Calculated values of the density of states near the Fermi level, formation energy and volume per atom are reported for 12 crystals of three elements. The unnamed code was used throughout, with r2SCAN+SOC as the method.

| crystal | structure | DOS within 0.2 eV of the Fermi level (states/eV per atom) | formation energy (eV/atom) | volume per atom (Å³) |
|---|---|---|---|---|
| VMo3N4 | P-3m1 | 0.405 | -0.6915 | 9.7 |
| Li2BC2 | I4/mmm | 0.263 | 0.6778 | 9.8 |
| Ta3MoC4 | Pmmm | 0.384 | -0.5229 | 10.9 |
| ZrNbN2 | P-6m2 | 0.374 | -1.5696 | 11.3 |
| Zr3VC4 | Cmmm | 0.330 | -0.8344 | 12.0 |
| TaMoN | P4/nmm | 0.252 | -0.8807 | 12.3 |
| AlCu5Au2 | I4/mmm | 0.281 | -0.1154 | 13.3 |
| WMoSi4 | P4/mmm | 0.070 | -0.3801 | 13.4 |
| Nb6CN2 | P-31m | 0.337 | -0.9154 | 13.7 |
| Nb2AlC | R-3m | 0.559 | -0.5135 | 14.8 |
| HfTaMo4 | Cmmm | 0.507 | -0.1454 | 16.7 |
| BaAg2Ge2 | I4/mmm | 0.353 | -0.3608 | 23.0 |

The lowest density of states near the Fermi level is obtained for WMoSi4, with 0.070 states/eV per atom, and the highest for Nb2AlC, with 0.559 states/eV per atom. The volume per atom does not vary in any systematic way with the density of states near the Fermi level for these crystals.